Below are 11 crystals of four elements with their volume per atom, longitudinal speed of sound and transverse speed of sound. The values were calculated with PBE, using VASP. For completeness: the mean atomic mass is derived from the formula alone.

| crystal | structure | mean atomic mass (u) | volume per atom (Å³) | longitudinal speed of sound (km/s) | transverse speed of sound (km/s) |
|---|---|---|---|---|---|
| TiTaCN | P4/mmm | 63.71 | 10.5 | 7.43 | 4.4 |
| MgZnSnO4 | Imma | 38.91 | 11.8 | 6.35 | 3.2 |
| HfGeSn2O8 | Immm | 51.38 | 12.0 | 6.53 | 3.6 |
| LiTa2AgO6 | Cmmm | 57.27 | 12.1 | 6.00 | 3.5 |
| BaSrZr2O6 | Pmm2 | 50.34 | 14.9 | 6.65 | 3.8 |
| InBSbP | R3m | 69.59 | 22.3 | 4.98 | 2.9 |
| Al3SbAsP | Imm2 | 51.43 | 24.6 | 5.73 | 3.3 |
| MgCd2SeS2 | P3m1 | 65.37 | 26.3 | 4.21 | 2.0 |
| MgZnCd2Se4 | I-4 | 78.80 | 27.4 | 3.86 | 1.9 |
| ZnCd3Te2Se2 | P3m1 | 101.97 | 31.3 | 3.29 | 1.6 |
| AlGaIn2Sb4 | Pmm2 | 101.67 | 33.2 | 3.75 | 2.1 |

The longitudinal speed of sound is highest for TiTaCN (7.43 km/s) and lowest for ZnCd3Te2Se2 (3.29 km/s). In most cases, the crystal with the higher longitudinal speed of sound also has the higher transverse speed of sound.

An exception is MgZnSnO4: its longitudinal speed of sound is higher than that of LiTa2AgO6 (6.35 km/s against 6.00 km/s), yet its transverse speed of sound is lower (3.2 km/s against 3.5 km/s). For the 3 crystals that contain selenium, the longitudinal speed of sound averages 3.79 km/s. The remaining crystals average 5.93 km/s.